## Point defects in crystals that contain silicon and their calculated maximum shift of a host atom, defect formation energy and gap between filled and empty levels

Using GPAW at the PBEsol level, the maximum shift of a host atom, defect formation energy and gap between filled and empty levels were computed for 10 point defects in crystals that contain silicon, and the table below reports them.

```
crystal   crystal structure                                                                               defect  max. shift of a host atom (Å)  defect formation energy (eV)  gap between filled and empty levels (eV)
SiGe7                  Cmm2                                           Ge vacancy (site 4 of 5), cell of 31 atoms                           0.44                          2.25                                     0.000
SiGe                     Cm                                    Si-on-Ge antisite (site 1 of 5), cell of 30 atoms                           0.04                          0.02                                     0.424
Si                 P6_3/mmc                                                         Si vacancy, cell of 35 atoms                           0.35                          3.35                                     0.000
Si3GeO8                Cmmm                                    Ge-on-Si antisite (site 1 of 2), cell of 24 atoms                           0.08                          3.10                                     3.571
SiC                  Cmc2_1  Si vacancy (site 1 of 2), +2% biaxial strain in the (11-20) plane, cell of 31 atoms                           0.37                          6.59                                     0.367
SiGe3                 P-6m2                                           Ge vacancy (site 3 of 3), cell of 31 atoms                           0.35                          2.12                                     0.000
Si5Sn2C                Cmm2                                           Si vacancy (site 1 of 3), cell of 31 atoms                           0.56                          0.80                                     0.000
Si3Ge3N8               P31c                                                    Ge interstitial, cell of 29 atoms                           0.33                          4.02                                     0.957
Si4SnC5                 I-4                                                   C-on-Si antisite, cell of 40 atoms                           0.24                          3.72                                     1.520
Si5Ge                 I-4m2                                           Si vacancy (site 1 of 3), cell of 29 atoms                           0.29                          3.62                                     0.000
```

Across the table, crystals with a larger maximum shift of a host atom mostly have a smaller gap between filled and empty levels, although the link is not strict. Not every pair fits the tendency. The maximum shift of a host atom of the Si vacancy in SiC (0.37 Å) is larger than that of the Si vacancy in Si5Ge (0.29 Å), but the gap between filled and empty levels of the Si vacancy in SiC, 0.367 eV, is larger than the 0.000 eV found for the Si vacancy in Si5Ge.